We report the electron affinity, ionisation energy and band gap of 8 films that contain oxygen. All values were obtained from PBEsol calculations performed with CP2K. Structural relaxation preceded the present calculations and was carried out with PBE.

| crystal | crystal structure | film | electron affinity (eV) | ionisation energy (eV) | band gap (eV) |
|---|---|---|---|---|---|
| Ba2HfO4(001) | I4/mmm | 6.8 Å | 0.94 | 3.65 | 2.702 |
| Rb2O(10-11) | R-3m | 14.6 Å | 1.41 | 1.74 | 0.329 |
| ZrHfO4(001) | P2_1/c | 10.8 Å | 3.15 | 6.67 | 3.520 |
| LuTaO4(001) | P2/c | 7.9 Å | 3.23 | 6.33 | 3.096 |
| ScAlO3(001) | C2/m | 5.8 Å | 3.26 | 6.58 | 3.317 |
| AlAgO2(11-20) | R-3m | 8.7 Å | 4.12 | 5.43 | 1.306 |
| Cu2O(111) | Pn-3m | 10.0 Å | 4.61 | 5.04 | 0.424 |
| SiO2(010) | Cc | 13.2 Å | 4.94 | 6.61 | 1.671 |

The band gap ranges from 0.329 eV for Rb2O(10-11) to 3.520 eV for ZrHfO4(001). A larger band gap is, for the most part, accompanied by a higher ionisation energy. One departure from the trend concerns Ba2HfO4(001) and AlAgO2(11-20): the band gap of Ba2HfO4(001) is larger (2.702 eV versus 1.306 eV), yet its ionisation energy (3.65 eV) is lower than that of AlAgO2(11-20) (5.43 eV).